Change in volume per atom and distance to the site's neighbours of point defects in crystals that contain carbon

Here are 11 point defects in crystals that contain carbon, with their change in volume per atom and distance to the site's neighbours as calculated with PBE using VASP 6.6.1.

```
crystal      crystal structure                                                                 defect  change in volume (%)  mean distance to neighbours (Å)
V2AlC                 P6_3/mmc                                                                 25% Zn                  0.14                             2.83
ZrTaCN                     R3m                       25% Nb, +4.5% biaxial strain in the (0001) plane                  0.10                             2.31
HfTi2C3                  P-3m1                                             Sc-doped, cell of 24 atoms                 −0.21                             2.29
Ti3Cr3Al2C4               P3m1                                                               11.1% Nb                  0.60                             2.21
TiNb2CN2                  I4mm                                                                  10% O                  0.52                             2.34
Ti2CN                     Cmmm                                                               6.25% Sn                  2.19                             2.20
TaC                    WC type                                             Se-doped, cell of 36 atoms                  3.18                             2.51
Zr4AlCdC2                P-6m2  Ga-doped, −0.75% biaxial strain in the (0001) plane, cell of 32 atoms                 −0.25                             3.17
ZrTaC2                    R-3m                                             Nb-doped, cell of 28 atoms                  0.04                             2.26
TaNb2CN2                  P3m1                                              F-doped, cell of 24 atoms                  0.73                             2.33
SnC                       P3m1                                                                6.67% N                  0.48                             2.23
```

Looking at distance to the site's neighbours alone, Ga-doped Zr4AlCdC2 leads with 3.17 Å, and Ti2CN with 6.25% Sn trails with 2.20 Å. In this table, change in volume per atom and distance to the site's neighbours show no clear relation to each other.